The table lists the change in volume per atom and distance to the site's neighbours of 6 sulfur-doped crystals. All values were calculated with vdW-DF3-opt1 in Quantum ESPRESSO 7.5.

| crystal | crystal structure | defect | change in volume (%) | mean distance to neighbours (Å) |
|---|---|---|---|---|
| CdTe | wurtzite | S-doped, cell of 36 atoms | -1.8 | 2.5846 |
| GeBi2Te4 | R-3m | S-doped, cell of 28 atoms | -1.4 | 2.7690 |
| InSb | zinc blende | S-doped, cell of 32 atoms | -1.0 | 2.7003 |
| SrCuSeF | P4/nmm | S-doped, cell of 32 atoms | -0.9 | 2.3775 |
| SrPdP | P6_3/mmc | S-doped, cell of 24 atoms | -0.5 | 2.4212 |
| CaPdBN | P4/nmm | S-doped, cell of 32 atoms | 2.5 | 1.8691 |

The table shows an inverse link. A larger change in volume per atom mostly comes with a smaller distance to the site's neighbours. Compare S-doped GeBi2Te4 with S-doped CdTe. The change in volume per atom is larger for S-doped GeBi2Te4 (-1.4 %) than for S-doped CdTe (-1.8 %). Still, the distance to the site's neighbours of S-doped GeBi2Te4 is larger, at 2.7690 Å against 2.5846 Å. The change in volume per atom is largest for S-doped CaPdBN, with 2.5 %. It is smallest for S-doped CdTe, with -1.8 %.